# Values of band gap and volume per atom for crystals that contain tin

We calculated band gap and volume per atom for 9 crystals that contain tin. The method was AM05+SOC and the program was VASP. The results are collected in the table below.

```
crystal                band gap (eV)  volume per atom (Å³)
Sn7C (P-43m)                    0.00                  29.6
MgAuSn (half-Heusler)           0.00                  21.9
MgCuSn (half-Heusler)           0.00                  19.5
MgAgSn (half-Heusler)           0.00                  22.3
SnO2 (fluorite)                 0.20                  10.9
SnPb2S3 (I4/mmm)                0.25                  25.0
SnC (zinc blende)               0.80                  16.1
SnO2 (rutile)                   0.93                  12.2
SnC7 (P-43m)                    1.22                   8.0
```

On the whole, a larger band gap goes with a smaller volume per atom in this table. A few crystals may not follow this. SnPb2S3 and MgCuSn go against this tendency. SnPb2S3 has the larger band gap of the two (0.25 eV and 0.00 eV), but its volume per atom of 25.0 Å³ is larger than that of MgCuSn, which is 19.5 Å³. It helps to look at a subset. Among the crystals, 3 contain magnesium. Their mean band gap is 0.00 eV, against 0.57 eV for the remaining ones.